**Maximum atomic spin moment and gap between filled and empty levels for point defects in crystals that contain oxygen**

The table lists maximum atomic spin moment and gap between filled and empty levels for 8 point defects in crystals that contain oxygen, calculated with HSE03 in the unnamed plane-wave code. All crystal structures had first been relaxed with r2SCAN.

<table>
<tr><th>crystal</th><th>crystal structure</th><th>defect</th><th>max. spin moment of an atom (μB)</th><th>gap between filled and empty levels (eV)</th></tr>
<tr><td>Zr3Hf3N4O6</td><td>Cm</td><td>11.1% V</td><td>0.838</td><td>2.6</td></tr>
<tr><td>SrTiO3</td><td>cubic perovskite</td><td>O interstitial, cell of 41 atoms</td><td>1.246</td><td>2.5</td></tr>
<tr><td>Li2CuWMoO8</td><td>P1</td><td>Li vacancy (site 2 of 2), cell of 25 atoms</td><td>1.003</td><td>1.0</td></tr>
<tr><td>Sc2AlGaO6</td><td>Cm</td><td>Cl-doped, cell of 40 atoms</td><td>0.209</td><td>0.7</td></tr>
<tr><td>LuAsO4</td><td>I4_1/amd</td><td>Lu vacancy, cell of 47 atoms</td><td>0.309</td><td>0.2</td></tr>
<tr><td>Ba2LaNbO6</td><td>C2/m</td><td>La vacancy, cell of 39 atoms</td><td>0.617</td><td>0.1</td></tr>
<tr><td>Mg2Al3GaO8</td><td>R-3m</td><td>Al vacancy, cell of 27 atoms</td><td>0.469</td><td>0.0</td></tr>
<tr><td>Na2LiRh3O6</td><td>C2/m</td><td>Na vacancy, cell of 35 atoms</td><td>0.146</td><td>0.0</td></tr>
</table>

A larger gap between filled and empty levels tends to go with a larger maximum atomic spin moment. Compare Cl-doped Sc2AlGaO6 with the La vacancy in Ba2LaNbO6. With 0.7 eV, Cl-doped Sc2AlGaO6 has the larger gap between filled and empty levels (against 0.1 eV), yet its maximum atomic spin moment of 0.209 μB is smaller than the 0.617 μB of the La vacancy in Ba2LaNbO6.